What follows is a set of 11 films with (010) faces that contain phosphorus, with the mean nearest-neighbour distance, electron affinity and band gap of each worked out by calculation with PBEsol in the unnamed plane-wave code.

| crystal | crystal structure | film | mean nearest-neighbour distance (Å) | electron affinity (eV) | band gap (eV) |
|---|---|---|---|---|---|
| In5Sb2AsP2(010) | Cm | 4.4 Å | 2.5669 | 3.636 | 1.4 |
| CdPbAsP(010) | Cc | 4.3 Å | 2.5391 | 4.365 | 0.8 |
| Ga3InSb2AsP(010) | Cm | 4.2 Å | 2.4364 | 3.776 | 1.3 |
| GaIn3P4(010) | Cm | 8.2 Å | 2.4338 | 4.023 | 1.3 |
| AlGa2In3As3P3(010) | Cm | 6.1 Å | 2.4287 | 4.839 | 0.4 |
| AlGaIn2P4(010) | Cm | 6.0 Å | 2.3921 | 4.901 | 0.5 |
| AlGa3As2P2(010) | Cm | 5.9 Å | 2.3695 | 5.041 | 0.3 |
| AlGaAsP(010) | Cm | 5.9 Å | 2.3660 | 5.082 | 0.3 |
| Ga4SbAsP2(010) | Cm | 4.0 Å | 2.3498 | 3.742 | 1.5 |
| GaAlP2(010) | Pmc2_1 | 20.0 Å | 2.3407 | 3.905 | 1.5 |
| Sc5Al5In10P4N16(010) | – | 8 Å, P at the surface | 2.0184 | 4.416 | 1.2 |

AlGaAsP(010) has the largest electron affinity in the table, 5.082 eV, and In5Sb2AsP2(010) the smallest electron affinity, 3.636 eV. On the whole, crystals with a larger band gap have a smaller electron affinity, though the rule is not strict.

One pair that breaks the pattern is GaAlP2(010) and In5Sb2AsP2(010). Although GaAlP2(010) has a larger band gap (1.5 eV, compared with 1.4 eV for In5Sb2AsP2(010)), its electron affinity is larger (3.905 eV, compared with 3.636 eV). Averaged over the 3 crystals that contain antimony, the electron affinity is 3.718 eV. For the others, it is 4.572 eV.